## Table of minimum direct gaps for crystals that contain magnesium

For 11 crystals that contain magnesium, the minimum direct gaps were calculated with PBEsol. The calculations were run in FLEUR, and the results are collected in the table. All structures had been relaxed beforehand, with HSE06. No calculation is needed for the mean atomic mass, which is given by the formula.

| crystal | minimum direct gap (eV) | mean atomic mass (u) |
|---|---|---|
| Mg2SiSnAs4 (I-4) | 1.04 | 61.9 |
| Sr3MgO4 (Pm-3m) | 2.05 | 43.9 |
| MgCd2HgSe4 (I-42m) | 0.56 | 95.7 |
| Mg5CdO6 (P-6m2) | 1.68 | 27.5 |
| MgSiO3 (Cmcm) | 5.12 | 20.1 |
| MgF2 (rutile) | 6.89 | 20.8 |
| MgScNO (P4/mmm) | 0.79 | 24.8 |
| MgGeAs2 (I-42d) | 0.68 | 61.7 |
| MgNiO3 (R-3) | 1.27 | 26.2 |
| Mg5HgSe2S4 (P3m1) | 1.19 | 50.7 |
| MgS (zinc blende) | 3.29 | 28.2 |

Among the listed crystals, the minimum direct gap is largest for MgF2, at 6.89 eV, and smallest for MgCd2HgSe4, at 0.56 eV. In general, the mean atomic mass is lower where the minimum direct gap is larger. This does not hold for every pair. Sr3MgO4 has a larger minimum direct gap than MgScNO (2.05 eV against 0.79 eV), but a higher mean atomic mass (43.9 u against 24.8 u).